Calculations with PBE in Quantum ESPRESSO 7.5 supply the formation energies of 10 crystals that contain nickel, which the following table sets side by side. The mean atomic mass is simple arithmetic on the formula, not an output of the calculations.

| crystal | mean atomic mass (u) | formation energy (eV/atom) |
|---|---|---|
| Li2CoNiO4 (P-3m1) | 24.4 | -1.340 |
| ScNiP (Pnma) | 44.9 | -1.214 |
| Al5Ni2Cu2Ir (Cm) | 57.2 | -0.479 |
| MnFeNi6 (Fm-3m) | 57.9 | -0.116 |
| Ni3Ge (Cu3Au type) | 62.2 | -0.300 |
| Ni3PdSiGe (P2_1/m) | 63.9 | -0.421 |
| Mg2NiAu (P4/mmm) | 76.1 | -0.364 |
| AlNiAu (I-4m2) | 94.2 | -0.083 |
| In4NiAg (I422) | 104.3 | -0.032 |
| Ni3Ag3Au2Sn4 (P2/m) | 114.0 | -0.023 |

Between Li2CoNiO4, at -1.340 eV/atom, and Ni3Ag3Au2Sn4, at -0.023 eV/atom, lie the formation energies of all the other crystals. Crystals with a higher mean atomic mass mostly have a higher formation energy as well. Compare Ni3PdSiGe with MnFeNi6. The mean atomic mass is higher for Ni3PdSiGe, 63.9 u against 57.9 u, and still the formation energy of Ni3PdSiGe is lower: -0.421 eV/atom against -0.116 eV/atom.